The following table contains 6 crystals of space group Amm2 that contain phosphorus. For each, the longitudinal speed of sound and maximum zone-centre phonon frequency without LO shift were computed with PET-OMat-S in UPET.

| crystal | longitudinal speed of sound (km/s) | max. phonon at Γ, no LO shift (cm⁻¹) |
|---|---|---|
| Al4SbAs2P | 5.628 | 379.9 |
| Ti3Mn3InP | 5.527 | 383.2 |
| TaRe2WP4 | 5.470 | 436.8 |
| Ga4SbAs2P | 4.624 | 315.1 |
| Al3InSbAs2P | 4.475 | 359.2 |
| In4SbAs2P | 3.857 | 271.5 |

No crystal in the table exceeds the maximum zone-centre phonon frequency without LO shift of TaRe2WP4, which is 436.8 cm⁻¹, and none falls below that of In4SbAs2P, which is 271.5 cm⁻¹. Crystals with a higher maximum zone-centre phonon frequency without LO shift tend to have a higher longitudinal speed of sound as well, although the relation is not strict. Not every pair follows the trend, however. TaRe2WP4 has a higher maximum zone-centre phonon frequency without LO shift than Al4SbAs2P, with 436.8 cm⁻¹ compared with 379.9 cm⁻¹, but its longitudinal speed of sound of 5.470 km/s is lower than the 5.628 km/s of Al4SbAs2P.